**Ionisation energy, band gap and electron affinity of films with (110) faces: calculated values**

For 6 films with (110) faces, I calculated the ionisation energy, band gap and electron affinity with revPBE in Quantum ESPRESSO 7.5. The results are in the table below. For the structures themselves, I relied on an earlier relaxation with PBEsol.

| crystal | crystal structure | film | ionisation energy (eV) | band gap (eV) | electron affinity (eV) |
|---|---|---|---|---|---|
| LaTaO4(110) | C2/m | 7.7 Å | 6.022 | 4.3 | 1.697 |
| ZnCdTeSe(110) | – | 9 Å, Se at the surface | 5.351 | 1.4 | 3.971 |
| Al5In2N7(110) | – | 11 Å, In at the surface | 4.362 | 0.5 | 3.885 |
| CdTe(110) | zinc blende | 7.0 Å | 5.107 | 1.6 | 3.485 |
| ZnCdTe2(110) | – | 9 Å, Te at the surface | 5.141 | 1.7 | 3.406 |
| BP(110) | zinc blende | 8.0 Å | 5.605 | 0.6 | 5.027 |

The band gap and the electron affinity tend to move in opposite directions: crystals with a larger band gap mostly show a smaller electron affinity. For ZnCdTeSe(110) and Al5In2N7(110) the tendency is reversed. The band gap is 1.4 eV for ZnCdTeSe(110) and 0.5 eV for Al5In2N7(110), while the electron affinity is 3.971 eV and 3.885 eV, so that the electron affinity of ZnCdTeSe(110) is larger despite its larger band gap.